I calculated the maximum zone-centre phonon frequency without LO shift and volume per atom of 16 crystals of space group P3m1 with PET-MAD-S 1.6 in UPET 0.3.1, and the table below lists the results.

| crystal | max. phonon at Γ, no LO shift (cm⁻¹) | volume per atom (Å³) |
|---|---|---|
| Si6SnC9 | 1239.28 | 10.6 |
| AlB3AsN3 | 1142.63 | 8.6 |
| HfSiSnC | 842.70 | 18.9 |
| ScAl2GaN4 | 804.46 | 11.6 |
| GePbC2 | 718.33 | 15.1 |
| WMoSiC | 642.80 | 12.5 |
| Zr5Ge3PbC3 | 636.45 | 20.9 |
| ScAl2BAs4 | 600.21 | 21.9 |
| Si2GeSn | 446.84 | 24.4 |
| Al2In4As5P | 419.73 | 26.1 |
| Ga2InAsP2 | 356.22 | 22.9 |
| Ge3Pb | 263.70 | 27.6 |
| Zr4Ge3Sn | 244.25 | 22.2 |
| Cd3Te2Se | 175.76 | 33.1 |
| MgHg2AsP | 173.00 | 22.0 |
| HgPbTe2 | 133.35 | 41.3 |

I see a tendency for the volume per atom to be smaller where the maximum zone-centre phonon frequency without LO shift is higher. One exception is Al2In4As5P: its maximum zone-centre phonon frequency without LO shift is higher than that of MgHg2AsP (419.73 cm⁻¹ against 173.00 cm⁻¹), yet its volume per atom is larger (26.1 Å³ against 22.0 Å³). Taking only the 5 crystals that contain carbon, I get a mean volume per atom of 15.6 Å³. The others give 23.8 Å³. I get the smallest volume per atom for AlB3AsN3 (8.6 Å³) and the largest volume per atom for HgPbTe2 (41.3 Å³).